The table below lists the maximum zone-centre phonon frequency without LO shift, elastic constant C12 and elastic constant C13 of 12 crystals of space group P4/mmm that contain arsenic. All values were calculated with PET-OMAD-S in UPET 0.3.1.

| crystal | max. phonon at Γ, no LO shift (cm⁻¹) | C12 (GPa) | C13 (GPa) |
|---|---|---|---|
| Sr2ScAsO6 | 752.86 | 81.23 | 64.37 |
| Al5Sb4As | 221.62 | 75.50 | 52.55 |
| Cd2AsH | 590.83 | 66.27 | 46.05 |
| LiCu4As2P | 545.74 | 33.79 | 40.15 |
| YAl2InAs4 | 232.74 | 68.77 | 37.92 |
| Sc5GaAs6 | 245.06 | 83.61 | 29.73 |
| Li2Mg3As2S | 407.44 | 51.79 | 28.99 |
| Zn4HgAs3 | 202.64 | 15.50 | 28.69 |
| Li2Mg3As2Se | 398.42 | 51.94 | 27.67 |
| Li2Mg3As2Te | 381.05 | 46.04 | 25.98 |
| Ca2AsH | 860.50 | 32.21 | 17.16 |
| Ca6AsPCl6 | 290.42 | 14.07 | 13.94 |

The highest maximum zone-centre phonon frequency without LO shift in the table belongs to Ca2AsH, with 860.50 cm⁻¹. The lowest maximum zone-centre phonon frequency without LO shift is that of Zn4HgAs3, with 202.64 cm⁻¹. No evident connection between the elastic constant C13 and the maximum zone-centre phonon frequency without LO shift can be discerned in these data. In the series Li2Mg3As2S 407.44 cm⁻¹, Li2Mg3As2Se 398.42 cm⁻¹, Li2Mg3As2Te 381.05 cm⁻¹, a single element is replaced by the next one down its group of the periodic table, and the maximum zone-centre phonon frequency without LO shift falls at each step.